Films with (001) faces compared by work function and density of states near the Fermi level

The table below lists the work function and density of states near the Fermi level of 7 films with (001) faces, all calculated with optB86b-vdW in VASP 6.6.1. Before these calculations, the crystal structures had been relaxed with LDA.

| crystal | crystal structure | film | work function (eV) | DOS within 0.2 eV of the Fermi level (states/eV per atom) |
|---|---|---|---|---|
| PtMo(001) | – | 10 Å, Pt at the surface | 5.27 | 0.93 |
| PtIrMo2(001) | – | 10 Å, Ir at the surface | 5.26 | 0.81 |
| AgPtMo2(001) | – | 10 Å, Ag at the surface | 5.07 | 1.05 |
| MoSiAs(001) | – | 8 Å, As at the surface | 4.83 | 0.68 |
| TiSi2(001) | Fddd | 8.4 Å | 3.90 | 0.71 |
| LiAg2(001) | P2/m | 20.2 Å | 3.55 | 0.30 |
| AlMoSi(001) | – | 8 Å, Al at the surface | 3.49 | 0.71 |

PtMo(001) tops the list for work function with 5.27 eV, while AlMoSi(001) comes last with 3.49 eV. As a rule, density of states near the Fermi level and work function rise together in this table. The tendency has exceptions, among them AlMoSi(001) and MoSiAs(001). Although the density of states near the Fermi level of AlMoSi(001) is higher, at 0.71 states/eV per atom against 0.68 states/eV per atom, its work function is smaller: 3.49 eV against 4.83 eV. Split the table in two. The 3 crystals that contain platinum average 5.20 eV in work function, the remainder 3.94 eV.